# Effective electron mass, effective hole mass and band gap for a set of crystals that contain tellurium

FLEUR MaX-R8.1 was used to compute the effective electron mass, effective hole mass and band gap of 7 crystals that contain tellurium with WC. The table collects the results. The atom positions and cell shapes come from an earlier relaxation with r2SCAN. One column needs no calculation. The mean atomic mass comes straight from the formula.

```
crystal     structure  mean atomic mass (u)  electron mass (mₑ)  hole mass (mₑ)  band gap (eV)
TeSeO6            R-3                    38               0.476             2.3            1.2
LiInTe2          P3m1                    94               0.342             0.4            0.4
Sr2CaTe3        P-3m1                   100               0.353             0.3            1.6
LaTlTe2          R-3m                   150               0.780             0.3            1.1
Ge6Te5Se           Cm                    96               0.250             0.3            0.4
MgZnCd2Te4         Pm                   103               0.086             0.2            0.9
ZnAlSbTe          R3m                    85               0.095             0.2            1.0
```

LaTlTe2 has the largest effective electron mass in the table, at 0.780 mₑ. MgZnCd2Te4 has the smallest, at 0.086 mₑ. As a rule, the effective electron mass goes up with the effective hole mass. It is a tendency, not a law. The tendency does not hold for LiInTe2 and LaTlTe2. With 0.4 mₑ against 0.3 mₑ, LiInTe2 has the larger effective hole mass, but with 0.342 mₑ against 0.780 mₑ, its effective electron mass is smaller.